# Defect formation energy and maximum gap near the Fermi level for a set of point defects in crystals that contain aluminium

We report here the defect formation energy and maximum gap near the Fermi level of 11 point defects in crystals that contain aluminium. Each value comes from a PBE calculation run in VASP.

| crystal | crystal structure | defect | defect formation energy (eV) | max. gap near the Fermi level (eV) |
|---|---|---|---|---|
| AlF3 | ReO3 type | Al vacancy, cell of 31 atoms | 17.6 | 7.146 |
| Al3GaO6 | R-3 | Al vacancy (site 1 of 2), cell of 39 atoms | 12.1 | 4.328 |
| Al2O3 | C2/m | O vacancy (site 3 of 3), cell of 29 atoms | 6.6 | 3.410 |
| ScAl3Ga2N6 | C2/m | Ga vacancy, cell of 35 atoms | 4.4 | 2.951 |
| Al2GaBN4 | Aem2 | Ga vacancy, cell of 31 atoms | 5.9 | 1.910 |
| YScAlN3 | C2/m | O interstitial, cell of 37 atoms | −0.1 | 0.653 |
| Al7As3P4 | R3m | P vacancy (site 2 of 4), cell of 41 atoms | 4.1 | 0.556 |
| AlInCu2Se4 | I-4 | Cu vacancy (site 2 of 2), cell of 31 atoms | 0.4 | 0.468 |
| Al4InAs2P3 | R3m | Al interstitial, cell of 31 atoms | 2.9 | 0.466 |
| AlGaCu2O4 | P2/m | O interstitial, cell of 33 atoms | 0.6 | 0.443 |
| Al2Ga4Sb3P3 | P-4m2 | Ga vacancy (site 2 of 2), cell of 23 atoms | 2.4 | 0.307 |

When the crystals are compared pairwise, the one with the higher defect formation energy mostly has the larger maximum gap near the Fermi level too. An exception is found in the Al interstitial in Al4InAs2P3 and the O interstitial in YScAlN3. The defect formation energy is 2.9 eV for the Al interstitial in Al4InAs2P3 and −0.1 eV for the O interstitial in YScAlN3, so the Al interstitial in Al4InAs2P3 has the higher defect formation energy, while its maximum gap near the Fermi level, 0.466 eV, is smaller than that of the O interstitial in YScAlN3, 0.653 eV. Among these crystals, the Al vacancy in AlF3 has the largest maximum gap near the Fermi level (7.146 eV), while the Ga vacancy in Al2Ga4Sb3P3 has the smallest (0.307 eV).

Defect energies here refer to neutral defects and to exchange of atoms with the pure elements.